# A table of density of states near the Fermi level and Fermi velocity for crystals of space group Cmmm that contain aluminium

Here are the density of states near the Fermi level and Fermi velocity I calculated for 8 crystals of space group Cmmm that contain aluminium, using PBE as implemented in FLEUR. Before these calculations, the structures were relaxed with PBEsol. The column with the mean atomic mass needs no calculation, as it is fixed by the formula.

```
crystal,DOS within 0.2 eV of the Fermi level (states/eV per atom),mean Fermi velocity (×10⁵ m/s),mean atomic mass (u)
TiAl2W,0.54,4.24,71.4
AlCo2Mo,0.77,2.81,60.2
Al3Ag,0.35,11.54,47.2
TiAl3,0.54,4.48,32.2
AlMo,0.57,6.62,61.5
Al3Pt,0.32,7.65,69.0
TiNbAl2,0.62,4.28,48.7
TiTaAl2,0.61,4.46,70.7
```

The Fermi velocity tends to move opposite to the density of states near the Fermi level, in the sense that crystals whose density of states near the Fermi level is higher mostly have a lower Fermi velocity. Not every pair fits, though. TiTaAl2 has a density of states near the Fermi level of 0.61 states/eV per atom and TiAl2W one of 0.54 states/eV per atom, so TiTaAl2 is the one with the higher density of states near the Fermi level, and still its Fermi velocity of 4.46 ×10⁵ m/s is higher than the 4.24 ×10⁵ m/s of TiAl2W.